For 15 crystals of space group P-43m, the Debye temperature and Poisson's ratio shown below come from calculations with WC, run in SIESTA. The mean atomic mass is not a result of the calculations. It follows directly from the chemical formula.

```
crystal   elastic Debye temperature (K)  Poisson's ratio  mean atomic mass (u)
Hg4Te3S                          151.09           0.3685                   152
Si3Bi4                           167.79           0.3169                   131
Zn3PbTe4                          68.14           0.4739                   114
GaIn3Sb4                         202.49           0.2937                   113
Cd3HgSe4                         157.07           0.3908                   107
ZnCd3Se4                         199.55           0.3629                    90
Ga4Sb3P                          278.10           0.2504                    84
ZnCd3S4                          244.96           0.3631                    66
Si5Sn3                           358.47           0.2445                    62
AlIn3P4                          327.99           0.2894                    62
Zn3CdO4                          365.22           0.3858                    47
Al3InP4                          437.55           0.2788                    40
Si7Ge                            560.47           0.2267                    34
Si7C                             676.32           0.2317                    26
SiC7                            1714.50           0.1256                    14
```

As a rule, the Debye temperature falls as the mean atomic mass rises in this table. Hg4Te3S and Zn3PbTe4 go against this tendency. Hg4Te3S has the higher mean atomic mass (152 u against 114 u), yet its Debye temperature is higher than that of Zn3PbTe4: 151.09 K compared with 68.14 K. Looking at Debye temperature alone, SiC7 leads with 1714.50 K, and Zn3PbTe4 trails with 68.14 K. On average, the Debye temperature comes to 695.51 K for the 5 crystals that contain silicon, and to 243.22 K for the rest.